## Calculated values: volume per atom, elastic constant C11 and density of crystals of two elements

Here are volume per atom, elastic constant C11 and density of 20 crystals of two elements. Every number comes from a revPBE calculation in SIESTA.

```
crystal  structure  volume per atom (Å³)  C11 (GPa)  density (g/cm³)
SiC       wurtzite                10.654      494.0              3.1
NiSi2     fluorite                13.684      183.8              4.6
Li3Cd        Fm-3m                18.405       17.9              3.0
MoSb     CsCl type                18.976      257.7              9.5
LiHg     CsCl type                17.909       60.5              9.6
WMo      CsCl type                16.155      493.4             14.4
TiRu     CsCl type                14.895      402.8              8.3
HfC      rock salt                12.768      498.6             12.4
ZrO2        rutile                13.243      239.1              5.2
RuSi     CsCl type                12.836      460.7              8.4
Li3Au        Fm-3m                15.833       39.6              5.7
Mg4N         Pm-3m                17.863       93.8              2.1
YZn      CsCl type                23.152       92.1              5.5
Na2O         Pn-3m                22.141       24.5              1.5
RuSi         P2_13                13.436      288.8              8.0
CoSi2     fluorite                13.049      227.2              4.9
FeMo     CsCl type                13.976      254.9              9.0
TaNb     CsCl type                18.469      255.7             12.3
SiC         P6_3mc                10.657      485.2              3.1
NaBr     CsCl type                27.436       57.4              3.1
```

The highest elastic constant C11 in the table belongs to HfC (498.6 GPa), the lowest to Li3Cd (17.9 GPa). Crystals with a larger volume per atom tend to have a lower elastic constant C11, though not without exceptions. The tendency breaks for WMo and CoSi2. Although the volume per atom of WMo (16.155 Å³) is larger than that of CoSi2 (13.049 Å³), the elastic constant C11 of WMo (493.4 GPa) is higher than that of CoSi2 (227.2 GPa).